What follows are the calculated Young's modulus, bulk modulus and formation energy of 13 crystals that contain bismuth. The method was MACE-MPA-0, and the program was MACE.

| crystal | Young's modulus (GPa) | bulk modulus (GPa) | formation energy (eV/atom) |
|---|---|---|---|
| Rb3K3Bi2 (P-6m2) | 9.38 | 10 | -0.344 |
| K2BiSbO6 (R3) | 72.80 | 62 | -1.564 |
| Bi4SbIO4 (C2/m) | 66.55 | 50 | -0.960 |
| GaAu2BiO4 (P-3m1) | 52.76 | 97 | -0.935 |
| InBi (zinc blende) | 33.32 | 33 | 0.025 |
| MgBi2O6 (P-42_1m) | 118.74 | 108 | -1.337 |
| InCu2BiO4 (P2/m) | 74.94 | 96 | -1.121 |
| Mg4PbBi2P2 (P4/mmm) | 35.82 | 42 | -0.205 |
| Na2SnBi5 (I4/mmm) | 33.90 | 39 | -0.146 |
| Y2Mg3Bi4 (P-43m) | 12.86 | 41 | -0.278 |
| BiSbP2O10 (P-1) | 95.46 | 64 | -1.788 |
| CeAuBiSb (Pmm2) | 77.39 | 60 | -0.628 |
| Al2BiAs (P-4m2) | 54.08 | 51 | -0.131 |

As a rule, the formation energy is lower where the Young's modulus is higher. Al2BiAs and Rb3K3Bi2 break the pattern. The Young's modulus of Al2BiAs, 54.08 GPa, is higher than the 9.38 GPa of Rb3K3Bi2. Even so, its formation energy is higher: -0.131 eV/atom against -0.344 eV/atom.

Split the table in two. The 6 crystals that contain oxygen average -1.284 eV/atom in formation energy, and the remaining ones average -0.244 eV/atom. Of all the crystals here, InBi has the highest formation energy, at 0.025 eV/atom. BiSbP2O10 has the lowest, at -1.788 eV/atom.